# Computed Poisson's ratio, Young's modulus, mean nearest-neighbour distance and bulk modulus for crystals that contain indium

The table below lists the Poisson's ratio, Young's modulus, mean nearest-neighbour distance and bulk modulus of 17 crystals that contain indium, which I calculated with PET-OMat-S+D3(BJ) in UPET 0.3.1.

\begin{tabular}{lrrrrr}
\hline
crystal & structure & Poisson's ratio & Young's modulus (GPa) & mean nearest-neighbour distance (Å) & bulk modulus (GPa) \\
\hline
In4Sb2AsP & P-42m & 0.305 & 58 & 2.6637 & 49.40 \\
Y2In3N5 & R-3m & 0.272 & 226 & 2.3716 & 165.36 \\
Sr2AlIn3S8 & Pm & 0.267 & 53 & 2.4671 & 37.85 \\
In6As5N & P31m & 0.314 & 67 & 2.4458 & 59.83 \\
YScInN3 & Cmcm & 0.235 & 274 & 2.2801 & 172.29 \\
Sc5GaInN7 & Cm & 0.241 & 310 & 2.2052 & 199.58 \\
Ga2In4Se3S3 & Cm & 0.269 & 37 & 2.5536 & 26.77 \\
InSb3Te4Se2 & Cm & 0.313 & 38 & 2.9307 & 34.06 \\
InBiSb6Te12 & Pm & 0.288 & 40 & 3.0242 & 31.58 \\
MgZnIn2Si2N6 & P1 & 0.275 & 218 & 1.8539 & 161.20 \\
AlGaInN3 & C2/m & 0.251 & 288 & 2.1050 & 192.72 \\
Y2VInO7 & Cm & 0.375 & 74 & 1.9280 & 98.69 \\
In4SbAsP2 & Amm2 & 0.296 & 65 & 2.6099 & 53.35 \\
In8Se5S3 & Cm & 0.274 & 38 & 2.5932 & 28.10 \\
InBiS3 & Cm & 0.279 & 51 & 2.5955 & 38.40 \\
Ga5InSb6 & P3m1 & 0.280 & 64 & 2.6740 & 48.38 \\
ScAlInN3 & P2\_1 & 0.320 & 165 & 1.9727 & 152.43 \\
\hline
\end{tabular}

In this set, the mean nearest-neighbour distance is largest for InBiSb6Te12 and smallest for MgZnIn2Si2N6. In general, the Young's modulus is lower where the mean nearest-neighbour distance is larger, though not in every case. For Ga5InSb6 and Ga2In4Se3S3, the trend is reversed: Ga5InSb6 has the larger mean nearest-neighbour distance of the two (2.6740 Å and 2.5536 Å), but the Young's modulus of Ga5InSb6 (64 GPa) is higher than that of Ga2In4Se3S3 (37 GPa). I also find the tendency broken for YScInN3 and Y2VInO7. Here YScInN3 has a mean nearest-neighbour distance of 2.2801 Å and Y2VInO7 one of 1.9280 Å, so the mean nearest-neighbour distance of YScInN3 is larger, but the Young's modulus of YScInN3 is higher, at 274 GPa against 74 GPa.